Crystals of space group P3m1: formation energy, mean nearest-neighbour distance and bulk modulus

Using MACE at the MACE-MPA-0+D3(BJ) level, we obtained the formation energy, mean nearest-neighbour distance and bulk modulus of 13 crystals of space group P3m1, as listed below.

```
crystal     formation energy (eV/atom)  mean nearest-neighbour distance (Å)  bulk modulus (GPa)
Hf2TiSe3S3                     −1.4406                                2.537                40.4
Al5GaN6                        −1.3971                                1.897               181.7
YScInN3                        −1.2491                                2.321               174.0
Mo4SeS7                        −0.9502                                2.419                79.7
LaInTe3                        −0.8127                                2.937                33.3
MgZnCd2Se4                     −0.7561                                2.559                48.2
Zn3Cd3Se5S                     −0.6367                                2.489                55.8
Al2CS                          −0.5811                                2.018               109.4
Sn4TeS7                        −0.4734                                2.603                36.2
Al4SbAs2P                      −0.3425                                2.438                83.7
Ga4SbAs2P                      −0.2498                                2.446                69.5
ZnHg2Te2S                      −0.1763                                2.655                41.4
In4SbAs2P                      −0.1296                                2.637                55.6
```

Among the crystals listed, the highest bulk modulus is found for Al5GaN6, at 181.7 GPa, while LaInTe3 has the lowest, at 33.3 GPa. Across the table, mean nearest-neighbour distance and bulk modulus broadly move in opposite directions. Exceptions do occur. In4SbAs2P has a larger mean nearest-neighbour distance than Hf2TiSe3S3 (2.637 Å against 2.537 Å), yet its bulk modulus is higher (55.6 GPa against 40.4 GPa). The bulk modulus drops steadily down the group: Al4SbAs2P 83.7 GPa, Ga4SbAs2P 69.5 GPa, In4SbAs2P 55.6 GPa. Of the crystals in the table, 3 contain aluminium. Their mean bulk modulus is 124.9 GPa, whereas that of the others is 63.4 GPa. Not all of these crystals are necessarily accessible, since calculations of this kind do not address whether they can be made, and some exist only on paper.